Calculated minimum direct gap, mean nearest-neighbour distance and formation energy of crystals of four elements

Values of minimum direct gap, mean nearest-neighbour distance and formation energy are given for 13 crystals of four elements. They were obtained from r2SCAN calculations run in VASP 6.6.1. The mean atomic mass is not a calculated result. It follows from the chemical formula.

\begin{tabular}{lrrrr}
\hline
crystal & minimum direct gap (eV) & mean nearest-neighbour distance (Å) & mean atomic mass (u) & formation energy (eV/atom) \\
\hline
LaYSc2O6 (P-3m1) & 3.703 & 2.118 & 41.37 & -3.8185 \\
CsLuCdS3 (Cmcm) & 3.249 & 2.708 & 86.08 & -1.6448 \\
KZr2BiO6 (P4/mmm) & 3.072 & 2.224 & 52.65 & -2.7874 \\
Ca2TiSiO6 (Fm-3m) & 2.882 & 1.962 & 25.21 & -3.3189 \\
Zn2Ge2AsP3 (C2) & 1.509 & 2.352 & 55.48 & -0.2693 \\
Al2Ga2SbAs3 (Pm) & 1.019 & 2.481 & 67.49 & -0.4532 \\
Ga2BAs2P (Imm2) & 0.913 & 2.184 & 55.18 & -0.2486 \\
AlCdAgTe3 (Cm) & 0.908 & 2.676 & 105.01 & -0.4608 \\
GaSbAsP (R3m) & 0.873 & 2.492 & 74.34 & -0.0478 \\
Zn6TeSe3S2 (P3m1) & 0.821 & 2.410 & 68.41 & -0.8061 \\
HgPbTeS (P3m1) & 0.470 & 2.777 & 141.86 & -0.2139 \\
MgAlGaS4 (R3m) & 0.458 & 2.334 & 35.61 & -1.0836 \\
Zn2CdHg3Te6 (P3m1) & 0.235 & 2.750 & 134.21 & -0.3500 \\
\hline
\end{tabular}

A larger mean nearest-neighbour distance mostly goes with a higher mean atomic mass in these crystals. An exception is MgAlGaS4: its mean nearest-neighbour distance is larger than that of Ga2BAs2P (2.334 Å against 2.184 Å), yet its mean atomic mass is lower (35.61 u against 55.18 u). Extremes of mean nearest-neighbour distance: maximum 2.777 Å (HgPbTeS), minimum 1.962 Å (Ca2TiSiO6).